Crystals of space group Pm-3m: calculated minimum direct gaps

I ran LDA (VWN) calculations in FLEUR MaX-R8.1 for 6 crystals of space group Pm-3m, and the table gives the resulting minimum direct gaps. All structures had been relaxed with PBE first, and the calculations here were done on those. The mean atomic mass did not need a calculation and simply followed from the chemical formula.

\begin{tabular}{lrr}
\hline
crystal & mean atomic mass (u) & minimum direct gap (eV) \\
\hline
Ba3PbF8 & 64.3 & 5.57 \\
Sr3PbF8 & 51.8 & 5.52 \\
Mg4Se3S & 45.8 & 1.74 \\
Ca3PbF8 & 40.0 & 5.46 \\
Sc3InN4 & 38.2 & 0.64 \\
Mg3PbF8 & 36.0 & 4.80 \\
\hline
\end{tabular}

The smallest minimum direct gap belonged to Sc3InN4 (0.64 eV) and the largest minimum direct gap to Ba3PbF8 (5.57 eV). There was a general tendency for a larger minimum direct gap to go with a higher mean atomic mass. Ca3PbF8 and Mg4Se3S did not fit this. The minimum direct gap of Ca3PbF8 was larger (5.46 eV against 1.74 eV), but its mean atomic mass was lower, 40.0 u against 45.8 u.